Calculated here with PBE in VASP 6.6.1: maximum zone-centre phonon frequency without LO shift and density of 8 crystals that contain platinum, one row per crystal. The mean atomic mass is not a calculated result but follows directly from the formula.

```
crystal    structure  max. phonon at Γ, no LO shift (cm⁻¹)  density (g/cm³)  mean atomic mass (u)
Sr3CaPtO6       R-3c                                 564.3              6.1                    54
Li3Pt          Fm-3m                                 403.2              6.4                    54
Sc2ZnPt      Heusler                                 228.7              8.0                    88
Pt2Si3      P6_3/mmc                                 332.2              9.7                    95
PtO2            Pnnm                                 668.9             11.4                    76
PdPtSi         I-4m2                                 313.3             11.6                   110
TaPtRu2      Heusler                                 127.5             15.6                   145
AlInPt5       P4/mmm                                 360.0             15.9                   160
```

Range of density: from 6.1 g/cm³ for Sr3CaPtO6 up to 15.9 g/cm³ for AlInPt5. There is a general tendency for a higher density to come with a higher mean atomic mass. Not every pair follows the tendency. The density of PtO2 is higher than that of Sc2ZnPt (11.4 g/cm³ versus 8.0 g/cm³), while its mean atomic mass of 76 u is lower than the 88 u of Sc2ZnPt. Volume per atom explains it. At 18.29 Å³ for Sc2ZnPt against 11.07 Å³ for PtO2, the extra room outweighs the heavier atoms of Sc2ZnPt, leaving it less dense. Usually PBE slightly overestimates volumes compared with measurement, so the densities come out slightly low.